This table collects calculated values of minimum direct gaps for 17 crystals that contain nitrogen. The calculations used LDA as implemented in GPAW. A separate relaxation with r2SCAN+rVV10 supplied the crystal structures. Unlike the other columns, the mean atomic mass requires no calculation beyond the formula.

```
crystal         minimum direct gap (eV)  mean atomic mass (u)
GaBN2 (Aem2)                       3.32                  27.1
InBN2 (Pmm2)                       0.29                  38.4
AlB2N3 (Cm)                        2.91                  15.1
AlB2N3 (Cmcm)                      3.21                  15.1
AlBN2 (P-6m2)                      2.36                  16.5
InB2N3 (Cmcm)                      0.76                  29.7
GaBN2 (Pmm2)                       2.42                  27.1
GaBN2 (P-62m)                      2.28                  27.1
GaBN2 (P-6m2)                      1.88                  27.1
GaB2PN2 (Amm2)                     0.93                  25.1
AlB2N3 (Fmm2)                      3.51                  15.1
AlBN2 (Pmm2)                       2.85                  16.5
ReNCl4 (I4)                        1.02                  57.0
AlGa2N3 (Fmm2)                     1.85                  34.7
InBN2 (Aem2)                       2.02                  38.4
BN (P-6m2)                         4.23                  12.4
InB2N3 (Fmm2)                      2.90                  29.7
```

The mean atomic mass mostly falls as the minimum direct gap rises. Compare InB2N3 (Fmm2) with GaB2PN2. The minimum direct gap is 2.90 eV for InB2N3 (Fmm2) and 0.93 eV for GaB2PN2. The mean atomic mass, however, is 29.7 u for InB2N3 (Fmm2) and 25.1 u for GaB2PN2, so it is higher for InB2N3 (Fmm2).

The comparison of GaBN2 (Aem2) and AlBN2 (P-6m2) likewise runs against the tendency. GaBN2 (Aem2) has a minimum direct gap of 3.32 eV, which is larger than the 2.36 eV of AlBN2 (P-6m2). Its mean atomic mass of 27.1 u is nevertheless higher than the 16.5 u of AlBN2 (P-6m2). Averaged over the 4 crystals that contain indium, the minimum direct gap is 1.49 eV. For the remaining crystals the mean is 2.52 eV.